Calculations with LDA in VASP 6.6.1 provided the formation energy, density, density of states near the Fermi level and volume per atom of 12 crystals of four elements, which are summarized in the table below.

```
crystal            formation energy (eV/atom)  density (g/cm³)  DOS within 0.2 eV of the Fermi level (states/eV per atom)  volume per atom (Å³)
CuRuBC (Amm2)                          0.4212             8.82                                                      0.439                  8.83
MnFeCo3Pd3 (Pmmm)                      0.1012            10.57                                                      1.313                 11.92
Fe4CoNiPt2 (R3m)                       0.0697            12.65                                                      1.029                 12.00
TaAgIrMo (Pmm2)                        0.0026            15.62                                                      0.742                 15.33
SrCuAgSi (R3m)                        -0.2514             5.90                                                      0.337                 20.20
La2GaAg4Pb (R-3m)                     -0.3094             9.51                                                      0.301                 21.52
MnFe2CoB2 (Fmm2)                      -0.4000             8.27                                                      0.985                  8.27
HfTiTa2Si4 (Pmm2)                     -0.4101             9.35                                                      0.434                 15.55
Ba2SbPSe6 (Fm-3m)                     -0.7898             5.66                                                      0.657                 26.43
Nb2VCN2 (P-3m1)                       -1.0387             7.65                                                      0.599                 10.01
In2CdGeO6 (P-6m2)                     -1.6295             6.69                                                      0.084                 12.68
AlSiGeO6 (P2)                         -2.4249             2.64                                                      0.754                 15.66
```

Of all entries, AlSiGeO6 shows the lowest formation energy, -2.4249 eV/atom, and CuRuBC the highest, 0.4212 eV/atom. The density and the formation energy tend to rise together: a higher density usually comes with a higher formation energy. An exception is found in TaAgIrMo and CuRuBC. The density is 15.62 g/cm³ for TaAgIrMo and 8.82 g/cm³ for CuRuBC, so TaAgIrMo has the higher density, while its formation energy, 0.0026 eV/atom, is lower than that of CuRuBC, 0.4212 eV/atom.